## Calculated lattice parameter a, band gap and density of crystals of space group P-43m that contain selenium

The table below lists the lattice parameter a, band gap and density of 6 crystals of space group P-43m that contain selenium. I calculate all values with r2SCAN+rVV10 in VASP.

```
crystal   a (Å)  band gap (eV)  density (g/cm³)
Be4SeS3   4.937           3.05            2.915
Mg3CdSe4  5.968           2.60            3.916
Zn4SeS3   5.435           2.40            4.516
MgCd3Se4  6.062           1.54            5.050
Cd4SeS3   5.921           1.34            4.998
Hg4SeS3   5.973           0.00            7.618
```

The density ranges from 2.915 g/cm³ for Be4SeS3 up to 7.618 g/cm³ for Hg4SeS3. I see a tendency for the density to be lower in crystals whose band gap is larger. Against this tendency, MgCd3Se4 has a larger band gap than Cd4SeS3 (1.54 eV against 1.34 eV) and yet a higher density (5.050 g/cm³ against 4.998 g/cm³). Take Zn4SeS3 4.516 g/cm³, Cd4SeS3 4.998 g/cm³, Hg4SeS3 7.618 g/cm³: one element moves down its group, and each step raises the density.